This table holds calculated values for 11 crystals of the CsCl type. It gives their elastic constant C12, Young's modulus and Fermi velocity. LDA in GPAW was used. The mean atomic mass comes from the formula, not from the calculations.

| crystal | C12 (GPa) | Young's modulus (GPa) | mean atomic mass (u) | mean Fermi velocity (×10⁵ m/s) |
|---|---|---|---|---|
| WMo | 199.3 | 381 | 140 | 6.560 |
| TiOs | 165.0 | 372 | 119 | 7.842 |
| VFe | 242.7 | 151 | 53 | 2.626 |
| InNi | 139.5 | 130 | 87 | 7.612 |
| LuZn | 66.6 | 108 | 120 | 3.680 |
| InPd | 139.9 | 96 | 111 | 10.747 |
| HfCu | 143.4 | 91 | 121 | 2.763 |
| YIn | 66.2 | 65 | 102 | 4.043 |
| CaIn | 36.7 | 62 | 77 | 8.569 |
| CaCd | 34.0 | 58 | 76 | 7.062 |
| LaIn | 54.0 | 57 | 127 | 3.149 |

Crystals with a higher Young's modulus mostly have a higher elastic constant C12. The tendency does not hold for InNi and HfCu. The Young's modulus of InNi is higher (130 GPa, against 91 GPa for HfCu). Its elastic constant C12 is lower (139.5 GPa, against 143.4 GPa). The mean Young's modulus is 82 GPa for the crystals that contain indium. There are 5 of them. The mean for all other crystals is 194 GPa.